We report the Poisson's ratio, elastic constant C11 and Young's modulus of 10 crystals that contain tin. The values were obtained from PBEsol calculations in the unnamed plane-wave code.

```
crystal                    Poisson's ratio  C11 (GPa)  Young's modulus (GPa)
Ru4Si3Sn (R3)                        0.300     347.66                    251
CdSnO3 (R3c)                         0.308     297.36                    189
MgSnO3 (R-3)                         0.279     287.16                    199
CuAgSn (half-Heusler)                0.384     122.40                     65
Ca6SiSnN2 (Fm-3m)                    0.229     103.14                     97
Ni2CuSn3 (R-3c)                      0.318     162.87                    129
CsSnF3 (cubic perovskite)            0.334      88.26                     47
Th2Sn (I4/mcm)                       0.297     117.13                     97
Ir3Sn2S2 (R-3m)                      0.289     236.92                    170
AgAuPd2Sn2 (P-3m1)                   0.410     182.72                     71
```

There is a tendency for the elastic constant C11 to be higher where the Young's modulus is higher. Ca6SiSnN2 and CuAgSn run against this tendency. Ca6SiSnN2 has the higher Young's modulus of the two (97 GPa against 65 GPa), yet its elastic constant C11 is lower (103.14 GPa against 122.40 GPa). Ru4Si3Sn shows the highest Young's modulus, 251 GPa. At the other end, CsSnF3 has the lowest Young's modulus, 47 GPa.